Data on crystals of space group Cmmm: minimum direct gaps

The table below gives the minimum direct gaps of 11 crystals of space group Cmmm, calculated with r2SCAN in VASP. The geometries were taken from an earlier relaxation with PBEsol. Mean atomic masses are taken from the formulae and do not come from the calculations.

| crystal | minimum direct gap (eV) | mean atomic mass (u) |
|---|---|---|
| TlPI4 | 0.480 | 123.83 |
| TaBiO4 | 2.081 | 75.65 |
| ZnCd3S4 | 0.754 | 66.36 |
| Hf3TiO8 | 2.983 | 59.28 |
| Zr3HfO8 | 3.950 | 48.35 |
| NbInO4 | 2.524 | 45.29 |
| Ba2SrTi3O9 | 2.387 | 43.32 |
| SiTeO4 | 1.060 | 36.61 |
| Sc3AlN4 | 0.643 | 27.23 |
| ZrSi3O8 | 3.532 | 25.29 |
| Ti3SiO8 | 1.995 | 24.97 |

There is no evident connection here between mean atomic mass and minimum direct gap. ZrSi3O8 and Ti3SiO8 have nearly the same mean atomic mass (25.29 u and 24.97 u) but clearly different minimum direct gaps (3.532 eV and 1.995 eV).